## Computed bulk modulus and longitudinal speed of sound for crystals of space group Cm

Listed are 9 crystals of space group Cm with their bulk modulus and longitudinal speed of sound, each calculated with SevenNet-l3i5+D3(BJ) in SevenNet.

```
crystal,bulk modulus (GPa),longitudinal speed of sound (km/s)
KPTeH2O3,18.2,3.3
GaIn5Sb5As,43.0,3.3
MgZn4CdTe6,45.8,3.5
Mg3Zn2CdTe6,42.4,3.5
GaIn5SbAs5,52.0,3.8
HfIn2SiO7,110.1,5.2
Mg8TeSeS6,54.7,5.4
Sc2AlGaS6,67.3,5.8
Y3AlGa2N6,132.9,6.1
```

A higher longitudinal speed of sound mostly goes with a higher bulk modulus. An exception is Mg3Zn2CdTe6: its longitudinal speed of sound is higher than that of GaIn5Sb5As (3.5 km/s against 3.3 km/s), yet its bulk modulus is lower (42.4 GPa against 43.0 GPa). No crystal in the table exceeds the bulk modulus of Y3AlGa2N6 (132.9 GPa), and none falls below that of KPTeH2O3 (18.2 GPa).